Calculations with SevenNet-0 in SevenNet 0.13.0 provided the mean nearest-neighbour distance and density of the 20 crystals of space group P4/mmm listed here. The mean atomic mass is not a calculated result but follows directly from the formula.

| crystal | mean nearest-neighbour distance (Å) | mean atomic mass (u) | density (g/cm³) |
|---|---|---|---|
| Ta4CoNi | 2.557 | 140.2 | 13.47 |
| SrCaPBr | 2.971 | 59.6 | 3.43 |
| Y2CoSn8 | 2.991 | 107.9 | 7.31 |
| K2TiWO6 | 2.106 | 40.6 | 5.33 |
| Y3InP2N2 | 2.651 | 58.9 | 5.09 |
| Zr3HfO8 | 2.218 | 48.3 | 7.13 |
| Zr2SeN | 2.518 | 68.9 | 7.01 |
| Fe5CoNiPt | 2.517 | 74.0 | 10.13 |
| Al5CoNi4 | 2.487 | 42.9 | 5.96 |
| Ag2BrCl | 2.832 | 82.8 | 5.78 |
| TiTa2Nb2Ru5 | 2.707 | 110.1 | 11.52 |
| SiGePb4 | 3.088 | 154.9 | 8.40 |
| RbCoF3 | 2.256 | 40.3 | 4.62 |
| Mg6SbPN2 | 2.304 | 32.7 | 3.46 |
| TaSnPb2O6 | 2.203 | 81.0 | 9.62 |
| MgZnO2 | 2.146 | 30.4 | 5.09 |
| Ba2TaAlO6 | 2.153 | 57.9 | 7.26 |
| KHf2InO6 | 2.209 | 60.7 | 7.27 |
| NbSbO4 | 2.196 | 46.4 | 6.62 |
| Sr2NbBiO6 | 2.241 | 57.3 | 6.10 |

The mean atomic mass and the mean nearest-neighbour distance tend to rise together: a higher mean atomic mass usually comes with a larger mean nearest-neighbour distance. Ba2TaAlO6 and Mg6SbPN2 run against this tendency. The mean atomic mass is 57.9 u for Ba2TaAlO6 and 32.7 u for Mg6SbPN2, but the mean nearest-neighbour distance of Ba2TaAlO6, 2.153 Å, is smaller than that of Mg6SbPN2, 2.304 Å. SrCaPBr and KHf2InO6 have almost the same mean atomic mass (59.6 u and 60.7 u) but clearly different mean nearest-neighbour distance (2.971 Å and 2.209 Å).